Calculated band gap, mean nearest-neighbour distance and density for crystals of space group C2/c

Calculated values of band gap, mean nearest-neighbour distance and density are given for 11 crystals of space group C2/c. The calculations used r2SCAN+rVV10 in the unnamed plane-wave code.

| crystal | band gap (eV) | mean nearest-neighbour distance (Å) | density (g/cm³) |
|---|---|---|---|
| Sr2InPd2 | 0.0 | 2.9231 | 6.62 |
| LiMn2O3 | 0.0 | 2.0410 | 4.76 |
| SbO2 | 2.9 | 1.9931 | 6.72 |
| Li2TaNbO6 | 4.2 | 1.9795 | 5.43 |
| YTaO4 | 4.6 | 1.9587 | 7.61 |
| ZnWO4 | 3.5 | 1.8409 | 7.36 |
| ZnMoO4 | 3.0 | 1.8302 | 5.34 |
| CaCdSi2O6 | 4.3 | 1.7407 | 4.20 |
| CaZnSi2O6 | 5.0 | 1.7284 | 3.90 |
| CaMgSi2O6 | 6.0 | 1.7272 | 3.31 |
| FeC5O5 | 3.8 | 1.2013 | 2.01 |

The highest density belongs to YTaO4 and the lowest density to FeC5O5. Where the mean nearest-neighbour distance is larger, the density is mostly higher too. For LiMn2O3 and ZnWO4 the order is different: LiMn2O3 has the larger mean nearest-neighbour distance (2.0410 Å versus 1.8409 Å), while its density (4.76 g/cm³) is lower than that of ZnWO4 (7.36 g/cm³). The mean density is 3.80 g/cm³ over the 3 crystals that contain calcium and 5.73 g/cm³ over the remainder.